Computed maximum zone-centre phonon frequency without LO shift and longitudinal speed of sound, crystals that contain boron

This data set lists the maximum zone-centre phonon frequency without LO shift and longitudinal speed of sound of 7 crystals that contain boron. All values were calculated with PET-OMat-S in UPET.

| crystal | max. phonon at Γ, no LO shift (cm⁻¹) | longitudinal speed of sound (km/s) |
|---|---|---|
| ScGaB2N4 (P-42m) | 859.5 | 8.03 |
| HfTiB2 (P2_1/m) | 709.2 | 6.72 |
| B6Sb5P (P3m1) | 724.2 | 6.21 |
| BaPt2B2 (I4/mmm) | 751.2 | 4.16 |
| MnCoPt2B2 (Cm) | 515.1 | 4.03 |
| Fe5SnB2 (I4/mcm) | 642.1 | 5.72 |
| Sc4GaB2N7 (Cm) | 1335.1 | 7.41 |

On the whole, maximum zone-centre phonon frequency without LO shift and longitudinal speed of sound rise together: where the maximum zone-centre phonon frequency without LO shift is higher, the longitudinal speed of sound tends to be higher as well. BaPt2B2 and HfTiB2 go against this tendency. The maximum zone-centre phonon frequency without LO shift of BaPt2B2 is higher (751.2 cm⁻¹ compared with 709.2 cm⁻¹), but its longitudinal speed of sound, at 4.16 km/s, is lower than the 6.72 km/s of HfTiB2. The highest longitudinal speed of sound in the table belongs to ScGaB2N4 (8.03 km/s), and the lowest to MnCoPt2B2 (4.03 km/s).